**Calculated maximum atomic spin moment and gap between filled and empty levels of point defects in crystals that contain tantalum**

Calculations with PBEsol in VASP give the maximum atomic spin moment and gap between filled and empty levels of the 19 point defects in crystals that contain tantalum shown in the table.

```
crystal	crystal structure	defect	max. spin moment of an atom (μB)	gap between filled and empty levels (eV)
TaVO5	Pnma	H interstitial, cell of 29 atoms	0.36	1.65
Ta3NbO10	Amm2	As-doped, cell of 28 atoms	0.34	0.75
LaYTa2O8	C2	Ta vacancy (site 2 of 2), cell of 23 atoms	0.34	0.45
TaNbV2O10	P4	5% N	0.45	0.06
Mg2TaMoO6	R3	Mg-on-Ta antisite, cell of 40 atoms	2.26	0.06
TaAgO3	R-3c	Ta vacancy, cell of 39 atoms	0.31	0.04
ScTaO4	P2/c	12.5% Ir	1.06	0.04
LiTa2AgO6	R3	Ta vacancy (site 2 of 2), cell of 39 atoms	0.29	0.00
Ta2O5	Pmmn	10% N	0.60	0.00
KTaO3	cubic perovskite	Ta vacancy, cell of 34 atoms	0.40	0.00
Sc2TaNbO8	Immm	12.5% N	0.50	0.00
Ba4Ta2O9	P6_3/m	Ba vacancy (site 2 of 3), cell of 29 atoms	0.27	0.00
K2TaNbO6	P4/mmm	N-doped, cell of 30 atoms	0.42	0.00
Li2TaNbO6	R3	Li-on-Ta antisite, cell of 40 atoms	0.78	0.00
TaNbO5	Pmc2_1	Mo-doped, cell of 28 atoms	0.51	0.00
Li5TaO5	C2/m	Li vacancy (site 1 of 3), cell of 32 atoms	0.11	0.00
TaCu3S4	P-43m	Ni-doped, cell of 32 atoms	0.58	0.00
LiTaGeO5	C2/c	Ga-doped, cell of 32 atoms	0.18	0.00
Na2TaNbO6	C2	Na vacancy (site 2 of 2), cell of 29 atoms	0.07	0.00
```

No consistent connection between gap between filled and empty levels and maximum atomic spin moment appears in the table.